The table below lists the ionisation energy, minimum direct gap, surface energy and mean nearest-neighbour distance of 11 films with (11-20) faces that contain selenium, calculated with PBEsol in Quantum ESPRESSO 7.5.

```
crystal             crystal structure   film  ionisation energy (eV)  minimum direct gap (eV)  surface energy (J/m²)  mean nearest-neighbour distance (Å)
CdHgTeSe(11-20)                  P3m1  4.5 Å                    5.49                     1.74                  0.163                                2.609
SnPbSeS(11-20)                    R3m  4.2 Å                    4.72                     1.47                  0.233                                2.665
GePb4Te4Se(11-20)                 R3m  8.8 Å                    4.75                     0.80                  0.300                                2.902
Zn5Se2S3(11-20)                   R3m  5.8 Å                    6.00                     2.44                  0.472                                2.303
ZnHg4Se5(11-20)                   R3m  6.4 Å                    5.35                     0.82                  0.234                                2.544
Cd2Hg2Te3Se(11-20)               P3m1  9.1 Å                    5.30                     1.04                  0.170                                2.711
InCuSe2(11-20)                   P3m1  4.1 Å                    5.05                     1.03                  0.305                                2.385
MgSe(11-20)                  wurtzite  6.3 Å                    6.13                     2.83                  0.497                                2.518
Cd2HgTe2Se(11-20)                P3m1  6.7 Å                    5.22                     1.15                  0.257                                2.688
ZnCd3Se4(11-20)                  P3m1  8.4 Å                    5.84                     1.64                  0.276                                2.518
ZnCdSe2(11-20)                    R3m  6.2 Å                    5.65                     1.64                  0.366                                2.451
```

Crystals with a higher ionisation energy tend to have a larger minimum direct gap as well, although the trend is not perfect. Compare ZnHg4Se5(11-20) with SnPbSeS(11-20): ZnHg4Se5(11-20) has the higher ionisation energy (5.35 eV against 4.72 eV) but the smaller minimum direct gap (0.82 eV against 1.47 eV). Of the crystals in the table, MgSe(11-20) has the largest minimum direct gap (2.83 eV) and GePb4Te4Se(11-20) the smallest minimum direct gap (0.80 eV).